Table of lattice parameter a, density and lattice thermal conductivity at 300 K for crystals of space group P3m1

The following table gives the lattice parameter a, density and lattice thermal conductivity at 300 K for 10 crystals of space group P3m1. The values are results of PET-MAD-S 1.6+D3(BJ) calculations run in UPET.

<table>
<tr><th>crystal</th><th>a (Å)</th><th>density (g/cm³)</th><th>lattice thermal conductivity at 300 K (W/(m K))</th></tr>
<tr><td>AlBP2</td><td>3.48</td><td>2.6</td><td>68.97</td></tr>
<tr><td>Al2GaP3</td><td>3.85</td><td>3.0</td><td>53.37</td></tr>
<tr><td>Al2BP3</td><td>3.64</td><td>2.5</td><td>42.17</td></tr>
<tr><td>AlInP2</td><td>3.99</td><td>3.7</td><td>39.86</td></tr>
<tr><td>Al2InP3</td><td>3.95</td><td>3.3</td><td>34.87</td></tr>
<tr><td>MgCdS2</td><td>4.07</td><td>3.5</td><td>13.13</td></tr>
<tr><td>MgCdSe2</td><td>4.25</td><td>4.5</td><td>7.86</td></tr>
<tr><td>MgCdTe2</td><td>4.57</td><td>4.8</td><td>4.99</td></tr>
<tr><td>BiTeI</td><td>4.34</td><td>6.8</td><td>2.24</td></tr>
<tr><td>SbTeI</td><td>4.26</td><td>5.8</td><td>2.18</td></tr>
</table>

The data suggest an inverse link between lattice thermal conductivity at 300 K and lattice parameter a, in the sense that a smaller lattice parameter a is mostly found together with a higher lattice thermal conductivity at 300 K. The trend does not hold for all pairs. The lattice thermal conductivity at 300 K of MgCdTe2 is higher than that of SbTeI (4.99 W/(m K) against 2.18 W/(m K)), but its lattice parameter a is larger (4.57 Å against 4.26 Å).